Band gaps of crystals that contain bromine

We report here the band gaps of 10 crystals that contain bromine, as calculated at the LDA level in Elk 10.4.9. The structures were not relaxed in this step but had already been optimised with r2SCAN+D3(BJ). The mean atomic mass is not a calculated quantity but follows directly from the chemical formula.

```json
[
  {"crystal": "HBr (I4mm)", "band gap (eV)": 3.806, "mean atomic mass (u)": 40},
  {"crystal": "HgBr2 (Cmc2_1)", "band gap (eV)": 1.999, "mean atomic mass (u)": 120},
  {"crystal": "SnBr4 (P-43m)", "band gap (eV)": 1.720, "mean atomic mass (u)": 88},
  {"crystal": "ZrBr4 (P2/c)", "band gap (eV)": 2.674, "mean atomic mass (u)": 82},
  {"crystal": "TiBr2Cl2 (C2)", "band gap (eV)": 1.678, "mean atomic mass (u)": 56},
  {"crystal": "HgBr (rock salt)", "band gap (eV)": 0.000, "mean atomic mass (u)": 140},
  {"crystal": "HBr (Cmc2_1)", "band gap (eV)": 4.250, "mean atomic mass (u)": 40},
  {"crystal": "YBr (P-3m1)", "band gap (eV)": 0.000, "mean atomic mass (u)": 84},
  {"crystal": "ZrPbBr6 (P312)", "band gap (eV)": 2.543, "mean atomic mass (u)": 97},
  {"crystal": "SnBiBr (P3m1)", "band gap (eV)": 0.000, "mean atomic mass (u)": 136}
]
```

In general, the band gap tends to be smaller where the mean atomic mass is higher. The comparison of HgBr2 with YBr runs counter to this trend. Although HgBr2 has the higher mean atomic mass of the two (120 u against 84 u), its band gap is larger (1.999 eV against 0.000 eV). Measured band gaps are usually larger than those calculated with LDA.